Calculated effective hole mass, formation energy and band gap of crystals of space group R3m that contain nitrogen

For 8 crystals of space group R3m that contain nitrogen we calculated the effective hole mass, formation energy and band gap with r2SCAN+rVV10, running the unnamed code, and the results are summarised below.

| crystal | hole mass (mₑ) | formation energy (eV/atom) | band gap (eV) |
|---|---|---|---|
| BN | 0.926 | -1.4095 | 4.61 |
| ZnSiN2 | 0.678 | -0.6926 | 1.15 |
| Y3GaInN5 | 0.676 | -1.2251 | 1.65 |
| Sc3AlGaN5 | 0.668 | -1.6610 | 1.08 |
| Lu3GaInN5 | 0.657 | -1.3010 | 1.54 |
| Sc3AlInN5 | 0.626 | -1.5887 | 1.27 |
| Y2ScGaN4 | 0.600 | -1.5597 | 0.93 |
| YSc3AlN5 | 0.405 | -1.9640 | 0.45 |

In most cases a crystal with a larger band gap also has a larger effective hole mass. The tendency does not hold for Lu3GaInN5 against ZnSiN2: the band gap is larger for Lu3GaInN5 (1.54 eV against 1.15 eV), whereas its effective hole mass is smaller (0.657 mₑ against 0.678 mₑ). The band gap ranges from 0.45 eV for YSc3AlN5 to 4.61 eV for BN.